Table of density and elastic constant C33, calculated with r2SCAN in the unnamed code, covering 8 crystals that contain nitrogen.

```json
[
  {"crystal": "Al5GaAs3N3 (P3m1)", "density (g/cm³)": 4.09, "C33 (GPa)": 208.1},
  {"crystal": "MgZr2BrN3 (P4/mmm)", "density (g/cm³)": 5.42, "C33 (GPa)": 268.3},
  {"crystal": "NbRuCN (R3m)", "density (g/cm³)": 8.51, "C33 (GPa)": 308.5},
  {"crystal": "ZnGeN2 (R3m)", "density (g/cm³)": 5.98, "C33 (GPa)": 327.9},
  {"crystal": "TaNbN (P3m1)", "density (g/cm³)": 11.80, "C33 (GPa)": 421.2},
  {"crystal": "W2N (P-31m)", "density (g/cm³)": 17.24, "C33 (GPa)": 450.3},
  {"crystal": "VW3N4 (P-6m2)", "density (g/cm³)": 13.96, "C33 (GPa)": 766.7},
  {"crystal": "TiNb2CN2 (P-6m2)", "density (g/cm³)": 7.07, "C33 (GPa)": 775.0}
]
```

Of all entries, W2N shows the highest density (17.24 g/cm³) and Al5GaAs3N3 the lowest (4.09 g/cm³). In crystals whose elastic constant C33 is higher, the density is mostly higher. TiNb2CN2 goes against this: its elastic constant C33 is higher than that of TaNbN (775.0 GPa against 421.2 GPa), yet its density of 7.07 g/cm³ is lower than the 11.80 g/cm³ of TaNbN. VW3N4 and TiNb2CN2 have nearly the same elastic constant C33 (766.7 GPa and 775.0 GPa) but clearly different densities (13.96 g/cm³ and 7.07 g/cm³).